This table holds electron affinity and band gap for 6 films that contain cadmium. The values come from PBE+D3 calculations in Quantum ESPRESSO 7.5. Structure relaxation was done separately, with PBEsol.

| crystal | crystal structure | film | electron affinity (eV) | band gap (eV) |
|---|---|---|---|---|
| CdHgTeS(11-20) | R3m | 8.7 Å | 4.41 | 0.914 |
| CdHgTeSe(11-20) | R3m | 8.9 Å | 4.41 | 0.820 |
| ZnCd2SeS2(010) | Imm2 | 18.2 Å | 4.32 | 1.365 |
| CdZnS2(11-20) | P3m1 | 7.9 Å | 3.89 | 2.220 |
| MgCd2Te3(010) | Imm2 | 6.9 Å | 3.67 | 1.834 |
| ZnCdTe2(11-20) | R3m | 8.9 Å | 3.61 | 1.643 |

CdZnS2(11-20) has the largest band gap in the table (2.220 eV), and CdHgTeSe(11-20) has the smallest (0.820 eV). As a rule, a larger electron affinity goes with a smaller band gap in this table.

Compare CdZnS2(11-20) and ZnCdTe2(11-20): the electron affinity is 3.89 eV against 3.61 eV, the band gap 2.220 eV against 1.643 eV, so CdZnS2(11-20) combines a larger electron affinity with a band gap that is larger. Averaged over the 3 crystals that contain zinc, the band gap is 1.743 eV. The remaining crystals average 1.189 eV.